## Calculated minimum direct gaps of crystals that contain silicon

Scope: 12 crystals that contain silicon. Quantities: minimum direct gaps. Method: HSE06+D3(BJ), run in VASP. Structures: relaxed in advance with PBEsol, not with the method used for these values. Mean atomic mass is derived from the formula, not from the calculations.

| crystal | structure | mean atomic mass (u) | minimum direct gap (eV) |
|---|---|---|---|
| CdCu2SiTe4 | I-42m | 97.2 | 1.250 |
| Si3N4 | I-43d | 20.0 | 5.724 |
| Cd4SiS6 | Cc | 60.9 | 2.686 |
| MgSiN2 | P3m1 | 20.1 | 2.865 |
| SiPbC2 | P-4m2 | 64.8 | 2.066 |
| SiGe2SnO8 | Imm2 | 35.0 | 3.643 |
| SiO2 | I4_1/amd | 20.0 | 8.957 |
| SiO2 | C222_1 | 20.0 | 7.431 |
| SiC | R3m | 20.0 | 4.312 |
| Si3N4 | P6_3/m | 20.0 | 5.966 |
| SrSiGePbO6 | Pmmm | 49.2 | 2.808 |
| ZnCu2SiTe4 | I-42m | 91.4 | 1.079 |

Crystals with a larger minimum direct gap mostly have a lower mean atomic mass. The tendency does not hold for CdCu2SiTe4 and ZnCu2SiTe4. Although CdCu2SiTe4 has the larger minimum direct gap, 1.250 eV against 1.079 eV, its mean atomic mass of 97.2 u is higher than the 91.4 u of ZnCu2SiTe4. The 4 crystals that contain oxygen have a mean minimum direct gap of 5.710 eV. The others average 3.244 eV.